Below are minimum direct gap and mean nearest-neighbour distance of 12 films that contain iodine. All values come from r2SCAN calculations run in VASP.

| crystal | crystal structure | film | minimum direct gap (eV) | mean nearest-neighbour distance (Å) |
|---|---|---|---|---|
| La3SiI5(001) | P-1 | 9.1 Å | 0.686 | 3.0032 |
| Cs2PdI6(100) | I4/mmm | 18.5 Å | 0.700 | 2.9803 |
| Rb2PtI6(111) | Fm-3m | 12.9 Å | 0.909 | 2.9589 |
| BiSeI(010) | Pnma | 6.3 Å | 1.683 | 2.7827 |
| Cd2PI(11-20) | P3m1 | 6.5 Å | 1.794 | 2.5720 |
| CsI3(001) | Pnma | 10.5 Å | 2.180 | 3.1515 |
| Cs2ZrI6(111) | Fm-3m | 20.0 Å | 2.200 | 3.1485 |
| TlI(110) | CsCl type | 8.9 Å | 2.382 | 3.5996 |
| Cs2IBr(110) | P4/mmm | 9.3 Å | 4.276 | 3.7697 |
| Rb2ICl(110) | P4/mmm | 5.8 Å | 4.463 | 3.3907 |
| CsI(001) | rock salt | 11.7 Å | 4.532 | 3.8710 |
| RbKIBr(110) | P4/mmm | 6.9 Å | 4.812 | 3.4458 |

In most cases a larger mean nearest-neighbour distance comes with a larger minimum direct gap. The comparison between La3SiI5(001) and Cd2PI(11-20) breaks the pattern. The mean nearest-neighbour distance is 3.0032 Å for La3SiI5(001) and 2.5720 Å for Cd2PI(11-20), but the minimum direct gap of La3SiI5(001), 0.686 eV, is smaller than the 1.794 eV found for Cd2PI(11-20).

Likewise, Cs2PdI6(100) has a larger mean nearest-neighbour distance than BiSeI(010) (2.9803 Å against 2.7827 Å) while its minimum direct gap (0.700 eV) is smaller than that of BiSeI(010) (1.683 eV). CsI(001) has the largest mean nearest-neighbour distance (3.8710 Å), Cd2PI(11-20) the smallest (2.5720 Å).